**On the formation energies of crystals of space group Imma that contain sulfur**

Calculations with PBEsol in VASP provide the formation energies of 10 crystals of space group Imma that contain sulfur, which are set out in the table below. The mean atomic mass listed in the table is not a result of the calculations but follows directly from the chemical formula.

| crystal | formation energy (eV/atom) | mean atomic mass (u) |
|---|---|---|
| Pb2SeS | −0.54 | 131.4 |
| KBiS2 | −0.69 | 78.0 |
| WSnS4 | −0.46 | 71.8 |
| HfSnS4 | −0.95 | 70.9 |
| PdReS4 | −0.23 | 70.1 |
| Ge4Se3S | −0.24 | 69.9 |
| Sr3SiS | −0.98 | 64.6 |
| Co2CuS2O2 | −0.66 | 39.6 |
| Ca3SiS | −1.02 | 36.1 |
| Mg3SiS | −0.46 | 26.6 |

Of all the crystals listed, PdReS4 shows the highest formation energy (−0.23 eV/atom), while the lowest formation energy belongs to Ca3SiS (−1.02 eV/atom). The mean atomic mass offers little guidance as to the formation energy here, since the two show no clear connection across the table. No uniform trend in the formation energy is found along Mg3SiS −0.46 eV/atom, Ca3SiS −1.02 eV/atom, Sr3SiS −0.98 eV/atom, even though only one element is exchanged for the next one down its group. A close match in mean atomic mass does not guarantee a similar formation energy: WSnS4 and HfSnS4, with 71.8 u and 70.9 u, have a formation energy of −0.46 eV/atom and −0.95 eV/atom respectively.